**The change in volume per atom and distance to the site's neighbours of lithium-doped crystals that contain sulfur**

The following table gathers calculated change in volume per atom and distance to the site's neighbours for 13 lithium-doped crystals that contain sulfur. The calculations were performed in VASP at the PBE level.

| crystal | crystal structure | defect | change in volume (%) | mean distance to neighbours (Å) |
|---|---|---|---|---|
| Mg2Zn3CdS6 | P3m1 | Li-doped, cell of 36 atoms | -1.04 | 2.4014 |
| Zn3HgSeS3 | P3m1 | Li-doped, cell of 32 atoms | -2.66 | 2.4408 |
| CdHg2S3 | P3m1 | Li-doped, cell of 24 atoms | -2.36 | 2.4597 |
| MgZn2Cd3S6 | P3m1 | Li-doped, cell of 36 atoms | -1.56 | 2.4118 |
| Cr2CuS4 | spinel | Li-doped, cell of 28 atoms | 0.96 | 2.3311 |
| CdSO4 | Pmn2_1 | Li-doped, cell of 24 atoms | -2.19 | 2.2447 |
| NaNbS2 | P6_3/mmc | Li-doped, cell of 32 atoms | -1.25 | 2.7462 |
| Mg3ZnHg2S6 | P3m1 | Li-doped, cell of 36 atoms | -1.81 | 2.4222 |
| MgCdTeS | P3m1 | Li-doped, +1% biaxial strain in the (0001) plane, cell of 36 atoms | 0.26 | 2.6470 |
| ZnHgTeS | R3m | Li-doped, cell of 28 atoms | -1.86 | 2.5736 |
| Zn5HgTeS5 | P3m1 | Li-doped, cell of 36 atoms | -0.52 | 2.4275 |
| CdS | I-4m2 | Li-doped, +2% biaxial strain in the (001) plane, cell of 32 atoms | -1.29 | 2.4819 |
| CaMg2S3O12 | P6_3/m | Li-doped, cell of 36 atoms | 0.22 | 2.1745 |

Within this table, the distance to the site's neighbours and the change in volume per atom show no clear relation to one another. A similar distance to the site's neighbours does not guarantee a similar change in volume per atom: Li-doped Zn3HgSeS3 (2.4408 Å) and Li-doped Zn5HgTeS5 (2.4275 Å) have changes in volume per atom of -2.66 % and -0.52 % respectively.